**Substitution energy, density of states near the Fermi level, distance to the site's neighbours and maximum atomic spin moment calculated for manganese-doped crystals**

The table below lists the substitution energy, density of states near the Fermi level, distance to the site's neighbours and maximum atomic spin moment of 6 manganese-doped crystals. All values were calculated with PBE in VASP 6.6.1.

\begin{tabular}{lrrrrrr}
\hline
crystal & crystal structure & defect & substitution energy (eV) & DOS within 0.4 eV of the Fermi level (states/eV per atom) & mean distance to neighbours (Å) & max. spin moment of an atom (μB) \\
\hline
ZrTi2N3 & P-3m1 & Mn-doped, cell of 24 atoms & 3.4 & 0.44 & 2.204 & 3.784 \\
Cu & fcc & Mn-doped, cell of 27 atoms & 0.4 & 0.34 & 2.585 & 3.576 \\
Hf2Ti2C3N & R-3m & Mn-doped, cell of 32 atoms & 2.8 & 0.18 & 2.178 & 2.174 \\
Fe & I4/mmm & Mn-doped, cell of 32 atoms & -0.2 & 1.24 & 2.486 & 2.133 \\
HfFe2 & cubic Laves & Mn-doped, cell of 24 atoms & 0.1 & 0.83 & 2.476 & 1.920 \\
ZrWN2 & P-6m2 & Mn-doped, cell of 32 atoms & 0.7 & 0.59 & 2.348 & 0.002 \\
\hline
\end{tabular}

- Of all the crystals in the table, Mn-doped Cu had the largest distance to the site's neighbours (2.585 Å), and Mn-doped Hf2Ti2C3N had the smallest distance to the site's neighbours (2.178 Å).
- Crystals with a higher substitution energy tended to have a smaller distance to the site's neighbours.
- The trend was broken by Mn-doped ZrTi2N3 and Mn-doped Hf2Ti2C3N: although the substitution energy of Mn-doped ZrTi2N3 (3.4 eV) was higher than that of Mn-doped Hf2Ti2C3N (2.8 eV), its distance to the site's neighbours (2.204 Å) was larger than that of Mn-doped Hf2Ti2C3N (2.178 Å).
- The 3 crystals that contain nitrogen had a mean distance to the site's neighbours of 2.243 Å, while the mean for the remaining crystals was 2.516 Å.

The defects were neutral, and their energies were taken for atoms exchanged with the pure elements.